Computed formation energies for crystals that contain tin

In a series of GPAW 26.7.0 calculations with PBEsol, the formation energies were determined for 16 crystals that contain tin, and the table summarizes the outcome. The mean atomic mass in the table is not a result of the calculations but follows directly from the chemical formula.

| crystal | structure | mean atomic mass (u) | formation energy (eV/atom) |
|---|---|---|---|
| Ca2TiSnO6 | P4mm | 34.27 | -2.68 |
| Si5SnPbC5 | Cm | 43.87 | 0.38 |
| Si9GeSn2 | P31m | 46.90 | 0.10 |
| Si4GeSn | Pmma | 50.61 | 0.09 |
| NiCu2SnS4 | I-42m | 54.09 | -0.37 |
| Ce2SnO6 | P-3m1 | 54.99 | -2.79 |
| GeSn2C3 | C2/m | 57.68 | 0.87 |
| Na4TiZn2SnSe6S2 | Cm | 57.95 | -0.84 |
| Si4Ge5Sn | Cm | 59.42 | 0.04 |
| Cu7Ag2Sn3 | P3m1 | 84.72 | 0.05 |
| HfSn3Se8 | Cmmm | 97.20 | -0.35 |
| SnPbSeS | Pmm2 | 109.24 | -0.48 |
| Sn2SbI | P3m1 | 121.52 | -0.17 |
| NiAu2PdSn4 | P-3m1 | 129.24 | -0.34 |
| Rb4Au7Sn2 | R-3m | 150.62 | -0.29 |
| Cs3RbAu7Sn2 | R3m | 161.57 | -0.32 |

At the upper end of the formation energy values stands GeSn2C3 with 0.87 eV/atom, and at the lower end stands Ce2SnO6 with -2.79 eV/atom. The values of mean atomic mass give no useful indication of the formation energy within this set of crystals.